**Calculated maximum gap near the Fermi level, change in volume per atom and distance to the site's neighbours for point defects in crystals that contain nitrogen**

Below are maximum gap near the Fermi level, change in volume per atom and distance to the site's neighbours of 12 point defects in crystals that contain nitrogen. We calculated them with VASP at the r2SCAN level.

```
crystal,crystal structure,defect,max. gap near the Fermi level (eV),change in volume (%),mean distance to neighbours (Å)
YSc2InN4,I-4m2,"Sn-doped, cell of 32 atoms",0.865,0.270,2.334
Sc5AlN6,P2/m,"C-doped, cell of 24 atoms",0.202,1.025,2.259
YSc4InN6,Cm,"Hf-doped, cell of 24 atoms",1.020,-0.182,2.235
BaHfN2,P4/nmm,"P-doped, cell of 32 atoms",1.488,3.493,2.421
AlIn3N4,P-43m,"Pb-doped, cell of 32 atoms",0.841,3.871,2.244
YInN2,Cmmm,6.25% C,0.805,0.778,2.406
ScN,zinc blende,"Al-doped, cell of 32 atoms",2.690,-1.969,1.946
CuCSN,P6_3mc,"Cd-doped, cell of 32 atoms",1.361,5.477,2.253
YSc2In3N6,Cm,16.7% O,1.067,2.044,2.423
RbScCdN2,P-4m2,25% Ti,0.657,0.499,2.040
Sr2BrN,R-3m,"C-doped, cell of 28 atoms",0.779,1.504,2.725
InN,wurtzite,"W-doped, cell of 36 atoms",0.237,1.056,1.910
```

The table shows no clear link between maximum gap near the Fermi level and distance to the site's neighbours. The largest maximum gap near the Fermi level in the table belongs to Al-doped ScN, at 2.690 eV. The smallest belongs to C-doped Sc5AlN6, at 0.202 eV.